Calculated values of shear modulus, maximum zone-centre phonon frequency without LO shift and minimum optical phonon frequency are reported here for 10 crystals that contain lithium. They were obtained with the unnamed code at the PBE level.

\begin{tabular}{lrrr}
\hline
crystal & shear modulus (GPa) & max. phonon at Γ, no LO shift (cm⁻¹) & min. optical phonon at Γ (cm⁻¹) \\
\hline
Li2TaNbO6 (P4/m) & 99.0 & 854.6 & -212.86 \\
Li2NbSbO6 (R-3) & 97.4 & 796.5 & 105.28 \\
Li2TaNbO6 (R3) & 67.5 & 870.0 & 139.00 \\
Li2TiCoO4 (C2/m) & 61.1 & 580.7 & -73.61 \\
Li2MnCoP2 (P-4m2) & 49.3 & 411.6 & 231.84 \\
Li2TiAl (Heusler) & 45.8 & 461.2 & 231.10 \\
Na4LiF5 (I4/mmm) & 30.9 & 460.9 & -177.57 \\
Li4CuAgSb2 (R3m) & 26.0 & 364.7 & 45.09 \\
LiY6In (P-6m2) & 20.1 & 293.4 & -51.11 \\
LiInTeO (Pmm2) & 12.8 & 397.6 & 57.70 \\
\hline
\end{tabular}

Li2TaNbO6 (P4/m) shows the highest shear modulus of all entries, 99.0 GPa. At the other end of the range lies LiInTeO, with 12.8 GPa. There is a broad tendency for the maximum zone-centre phonon frequency without LO shift to increase with the shear modulus: entries with a higher shear modulus mostly show a higher maximum zone-centre phonon frequency without LO shift.

Li2TaNbO6 (P4/m) and Li2TaNbO6 (R3) depart from this trend: Li2TaNbO6 (P4/m) has the higher shear modulus (99.0 GPa against 67.5 GPa), yet its maximum zone-centre phonon frequency without LO shift is lower (854.6 cm⁻¹ against 870.0 cm⁻¹). A mean shear modulus of 88.0 GPa is found for the 3 crystals that contain niobium, and a mean of 35.1 GPa for all others. The table follows the usual convention of reporting imaginary phonon frequencies as negative values. A structure with such a frequency is not stable in this form.